### Band gaps for a set of crystals of space group P-3m1 that contain selenium

Calculations with WC in FLEUR give the band gaps of the 8 crystals of space group P-3m1 that contain selenium listed here. Before these calculations, the structures were relaxed with a different method, r2SCAN. The column for mean atomic mass is derived from the formula rather than from the calculations.

| crystal | mean atomic mass (u) | band gap (eV) |
|---|---|---|
| SnPb2Se3 | 128 | 0.000 |
| Bi2SbSe3 | 129 | 0.000 |
| Sn2PbSe3 | 114 | 0.000 |
| Ge2SnTe2Se | 100 | 0.000 |
| Ge3Te2Se | 92 | 0.311 |
| Pb3Te2Se | 159 | 0.572 |
| MgCdSe2 | 74 | 0.623 |
| CsAu3Se2 | 147 | 1.895 |

On average, the band gap is 0.000 eV for the 3 crystals that contain tin and 0.680 eV for the rest. There is no obvious connection here between the mean atomic mass and the band gap.